## Table of net spin moment per atom and volume per atom for crystals that contain manganese

Listed here are 15 crystals that contain manganese together with their net spin moment per atom and volume per atom, which were obtained from PBE+U calculations in VASP. No calculation is involved in the mean atomic mass, which follows from the composition given by the formula.

```
crystal     structure  net moment per atom (μB)  mean atomic mass (u)  volume per atom (Å³)
BaMn4O8          I4/m                     1.077                  37.3                 11.55
Mn2TlAgO4    P6_3/mmc                     0.963                  60.8                 14.09
Sr5Mn5O14       P-3m1                     0.708                  39.0                 13.50
Ca2MnO3F       P4/nmm                     0.571                  28.9                 12.97
NaMnWO4        P4_122                     0.571                  46.5                 13.12
CaMnZnF6        P-31c                     0.556                  30.5                 14.06
VMn2Pb2O8      P2_1/m                     0.538                  54.1                 15.90
MnBi2F12        I-42d                     0.333                  46.7                 18.59
Sr2MnPt2O7    P-42_1m                     0.261                  61.0                 15.76
Mn2HgO4          Fddd                     0.000                  53.5                 12.86
Mn2PdO4          Pbam                     0.000                  40.0                 11.22
Rb2MnHgF6      I4/mmm                     0.000                  54.0                 17.76
NaSrMn2F7        Imma                     0.000                  32.1                 14.94
RbMn2F5          Imma                     0.000                  36.3                 17.69
Mn3NiF8          Cmm2                     0.000                  31.3                 12.61
```

Comparing the net spin moment per atom with the volume per atom across the table reveals no systematic trend. Averaged over the 9 entries that contain oxygen, the net spin moment per atom is 0.521 μB, whereas the remaining crystals average 0.148 μB.